A comparison of maximum atomic spin moment and density of states near the Fermi level across point defects in crystals that contain cobalt

Calculations with r2SCAN+rVV10 in VASP 6.6.1 provide the maximum atomic spin moment and density of states near the Fermi level of 9 point defects in crystals that contain cobalt, which are set out in the table below. The crystal structures used in these calculations had previously been relaxed with PBEsol.

```
crystal,crystal structure,defect,max. spin moment of an atom (μB),DOS within 0.4 eV of the Fermi level (states/eV per atom)
FeCoNiPt,Pmmm,25% Cu,3.185,0.499
Mn2CoGe,F-43m,"Mn-on-Ge antisite, cell of 32 atoms",3.164,0.812
FeCo2Ni4Pt,P-4m2,"Co-on-Fe antisite, cell of 32 atoms",2.982,0.806
AlFe3Co2,P4/mmm,"Fe vacancy (8-fold site), cell of 23 atoms",2.920,0.616
Co3S4,Fd-3m,16.7% Al,1.841,0.278
Ti2Al3Co,Pmm2,16.7% Ga,1.552,0.577
TaCo2,cubic Laves,"Ni-doped, cell of 24 atoms",1.402,1.095
TiCo2Sn,Heusler,"Sn-on-Co antisite, cell of 32 atoms",1.280,0.204
LaCo2P2,I4/mmm,25% Ni,0.933,0.551
```

The highest density of states near the Fermi level in the table is found for Ni-doped TaCo2, namely 1.095 states/eV per atom, and the lowest for the Sn-on-Co antisite in TiCo2Sn, namely 0.204 states/eV per atom. The maximum atomic spin moment offers little guidance as to the density of states near the Fermi level here, since the two show no clear connection across the table.